Calculations with vdW-DF-C09 in SIESTA 5.4.2 provided the band gap and effective hole mass for the 9 crystals that contain tantalum in the following table. Geometries come from an earlier relaxation with PBEsol. No calculation is needed for the mean atomic mass, which is determined by the formula.

| crystal | band gap (eV) | mean atomic mass (u) | hole mass (mₑ) |
|---|---|---|---|
| Li4TaAlO6 (Amm2) | 3.107 | 27.64 | 2.01 |
| YTaSi2O8 (I-4) | 3.364 | 37.83 | 1.50 |
| TaNbV2O10 (Pm) | 0.743 | 38.27 | 2.10 |
| YTaSiGeO8 (I-4) | 3.398 | 41.55 | 1.55 |
| La2TaNbO8 (C2) | 3.610 | 56.64 | 2.00 |
| Ba2TaAlO6 (P4/mmm) | 0.784 | 57.86 | 1.35 |
| LuTaGe2O6 (Fm-3m) | 1.147 | 59.72 | 0.98 |
| Ta2Zn3CdN6 (C2) | 1.478 | 62.87 | 1.25 |
| Ta2ZnCd3N6 (C2/m) | 0.942 | 70.71 | 0.54 |

Crystals with a larger effective hole mass mostly have a lower mean atomic mass. For La2TaNbO8 and YTaSi2O8, the tendency is reversed. Although La2TaNbO8 has the larger effective hole mass (2.00 mₑ against 1.50 mₑ), its mean atomic mass of 56.64 u is higher than that of YTaSi2O8, 37.83 u. The effective hole mass ranges from 0.54 mₑ for Ta2ZnCd3N6 to 2.10 mₑ for TaNbV2O10. For Li4TaAlO6 and La2TaNbO8, the effective hole mass is nearly identical (2.01 mₑ, 2.00 mₑ), while the mean atomic mass is 27.64 u and 56.64 u respectively.